We calculated the band gap on the k-point mesh, formation energy and maximum atomic spin moment of 10 crystals of space group C2/c using PBE+U as implemented in VASP. The table below collects the values. Zero stands for any gap under 0.1 eV.

```
crystal,gap on the k-point mesh (eV),formation energy (eV/atom),max. spin moment of an atom (μB)
Ba3ScVO6,1.7,-3.155,1.82
Li2MnF5,2.4,-3.019,3.83
Ca3FeGe2O8,2.4,-2.642,3.74
Fe2AgSnF9,1.7,-2.422,4.41
ScVBi2O6,1.6,-2.422,1.88
Li4VSbO6,2.1,-2.326,1.88
NaVGe2O6,2.0,-2.263,1.90
RbMnW2O8,1.6,-2.133,3.83
Li4Fe2Cu2O7,0.5,-1.693,4.26
Eu3Ga2As4,0.3,-0.867,6.74
```

Where the band gap on the k-point mesh was larger, the formation energy was usually lower. Not every pair followed this tendency. Li4VSbO6 had the larger band gap on the k-point mesh (2.1 eV against 1.7 eV for Ba3ScVO6), yet its formation energy was higher: -2.326 eV/atom against -3.155 eV/atom. Among these crystals, Eu3Ga2As4 had the highest formation energy, at -0.867 eV/atom, and Ba3ScVO6 the lowest, at -3.155 eV/atom.